The following table collects calculated electron affinity, band gap and ionisation energy for 14 films that contain silicon. We obtain them with PBE0@PBE in GPAW 26.7.0. The crystal structures come from an earlier relaxation with r2SCAN.

```
crystal	crystal structure	film	electron affinity (eV)	band gap (eV)	ionisation energy (eV)
ZrSiO4(110)	I4_1/amd	9.4 Å	2.4	7.1	9.5
SiO2(0001)	P3_221	5.5 Å	3.7	6.3	10.0
Al2Si2O7(001)	C2/c	4.4 Å	1.6	6.3	7.9
Li2SiO3(110)	Cmc2_1	4.7 Å	1.1	6.2	7.3
LiSi2N3(110)	Cmc2_1	13.8 Å	1.0	5.8	6.7
Al2SiGeO7(010)	Cm	11.8 Å	3.2	5.6	8.8
SnSiO4(010)	P2_12_12	9.8 Å	4.4	4.5	8.8
SiC(110)	zinc blende	9.2 Å, H-capped	2.4	3.6	6.0
SiGe(110)	zinc blende	5.9 Å, H-capped	2.6	2.8	5.4
Si2Sn(100)	I-4m2	4.1 Å, H-capped	2.8	2.8	5.5
Si5Ge(100)	Imm2	7.8 Å, H-capped	2.9	2.6	5.4
ZrSiC2(11-20)	R3m	9.9 Å	2.2	2.1	4.3
HfSiC2(11-20)	R3m	8.3 Å	2.4	2.1	4.5
SiGe5(010)	Imm2	12.1 Å, H-capped	2.9	2.1	5.0
```

Although the band gap of SiO2(0001) (6.3 eV) almost equals that of Li2SiO3(110) (6.2 eV), their ionisation energies differ clearly: 10.0 eV against 7.3 eV. When we move to crystals whose band gap is larger, the ionisation energy mostly becomes higher too. Compare Li2SiO3(110) with SnSiO4(010): the band gap is 6.2 eV for Li2SiO3(110) and 4.5 eV for SnSiO4(010), while the ionisation energy is 7.3 eV and 8.8 eV. So the crystal with the larger band gap here has the lower ionisation energy. The mean band gap is 6.0 eV among the 6 crystals that contain oxygen, compared with 3.0 eV among the others.